### Results: lattice thermal conductivity at 300 K and Poisson's ratio of crystals that contain phosphorus

Below are the lattice thermal conductivity at 300 K and Poisson's ratio of 7 crystals that contain phosphorus. Every value was computed with PET-OMat-S using UPET.

| crystal | structure | lattice thermal conductivity at 300 K (W/(m K)) | Poisson's ratio |
|---|---|---|---|
| In2BP3 | I-4m2 | 9.90 | 0.29 |
| GaIn4As2P3 | Imm2 | 17.13 | 0.27 |
| AlIn5As3P3 | P3m1 | 18.98 | 0.27 |
| Ga2InP3 | Imm2 | 40.01 | 0.26 |
| BPO4 | I-4 | 47.59 | 0.09 |
| Al3P2N | Cmc2_1 | 50.55 | 0.27 |
| B2SbP | P-4m2 | 174.90 | 0.17 |

A higher Poisson's ratio tends to go with a lower lattice thermal conductivity at 300 K, although not in every case. This does not hold for Al3P2N and Ga2InP3. The Poisson's ratio of Al3P2N is higher (0.27 against 0.26), but its lattice thermal conductivity at 300 K of 50.55 W/(m K) is higher than the 40.01 W/(m K) of Ga2InP3.